**Density, elastic constant C44 and Poisson's ratio of selected crystals that contain strontium**

For 10 crystals that contain strontium we give the density, elastic constant C44 and Poisson's ratio. All values were computed with PBE using the unnamed plane-wave code.

```
crystal            structure  density (g/cm³)  C44 (GPa)  Poisson's ratio
BaSrHfTiO6             F-43m            6.708      92.71            0.249
Sr2HfFeO6              Fm-3m            6.781      86.41            0.260
SrSn2PbO6             P4/mmm            7.485      78.22            0.257
BaSrNb2O6             P4/mmm            6.147      68.93            0.280
Sr2HfNbO6             P4/mmm            6.505      64.64            0.278
SrNbO3      cubic perovskite            5.661      60.35            0.300
SrSi2                 P4_332            3.386      44.73            0.275
Sr3LiNbO6               R-3c            4.811      40.47            0.280
Sr2ScVO6                I4/m            4.894      20.74            0.352
SrSn3Te4               Pm-3m            5.771      12.98            0.255
```

Of all the entries, BaSrHfTiO6 has the highest elastic constant C44, at 92.71 GPa. The lowest is that of SrSn3Te4, at 12.98 GPa. Where the elastic constant C44 is higher, the density is mostly higher too. The tendency does not hold for SrSi2 and SrSn3Te4. Although SrSi2 has the higher elastic constant C44 of the two (44.73 GPa, 12.98 GPa), its density of 3.386 g/cm³ is lower than the 5.771 g/cm³ of SrSn3Te4. Crystals that contain hafnium (3 of them) have an average elastic constant C44 of 81.25 GPa, and the others one of 46.63 GPa.